Below are the mean nearest-neighbour distance, band gap and effective electron mass of 7 crystals that contain lead. We calculated them with PBE, using VASP. Unlike the other values, the mean atomic mass is simply worked out from the formula.

```
crystal,structure,mean atomic mass (u),mean nearest-neighbour distance (Å),band gap (eV),electron mass (mₑ)
Si6PbC7,I-4m2,32.8,1.930,0.69,0.33
Mg3PbS4,R3m,51.0,2.514,1.58,0.81
BaZr2PbO6,Cmmm,62.3,2.247,3.27,0.61
GePbO2,Cmc2_1,78.0,1.990,1.61,0.40
GePb2O6,C222,64.8,1.903,0.66,0.34
SiPbB12,P4/mmm,26.1,1.881,0.39,0.30
ScPb2SbO6,Fm-3m,67.7,2.188,2.66,0.31
```

- Compare the mean nearest-neighbour distance with the band gap. In most cases the crystal whose mean nearest-neighbour distance is larger also has the larger band gap.
- Mg3PbS4 is an exception. Its mean nearest-neighbour distance is larger than that of ScPb2SbO6 (2.514 Å against 2.188 Å). Yet its band gap is smaller: 1.58 eV against 2.66 eV.
- The band gap ranges from 0.39 eV for SiPbB12 to 3.27 eV for BaZr2PbO6.